The following 10 crystals that contain vanadium were calculated with LDA. The program was SIESTA 5.4.2. The table shows their density, degree of spin polarisation near the Fermi level and maximum atomic spin moment.

```
crystal           density (g/cm³)  degree of spin polarisation (%)  max. spin moment of an atom (μB)
Li4VO4 (I-4)                2.205                             93.0                              0.77
VSnO2 (R-3m)                6.400                             89.5                              1.68
Ca2VSbO6 (I4/m)             5.033                             80.0                              1.30
VPt2S6 (C2/m)               6.986                             76.8                              1.08
NbVO4 (Cmmm)                5.470                             75.4                              1.33
VSnSe4 (P-3m1)              6.083                             69.8                              1.41
VMoSeS3 (P3m1)              5.187                             15.9                              0.53
V3Te4 (C2/m)                7.462                             10.5                              1.75
VMnBi2Br2 (Pm)              7.892                              5.4                              3.60
VTe2 (CdI2 type)            7.205                              0.3                              0.41
```

An inverse trend is visible. Crystals with a higher degree of spin polarisation near the Fermi level mostly show a lower density. Not every pair follows this. VSnO2 has a degree of spin polarisation near the Fermi level of 89.5 %, and VMoSeS3 one of 15.9 %. The density of VSnO2 is higher, however, at 6.400 g/cm³ compared with 5.187 g/cm³. Consider the 4 crystals that contain oxygen. Their mean density is 4.777 g/cm³. The remaining crystals average 6.803 g/cm³.

Whether all of these crystals can be made is not shown by such calculations. Some of them are purely theoretical.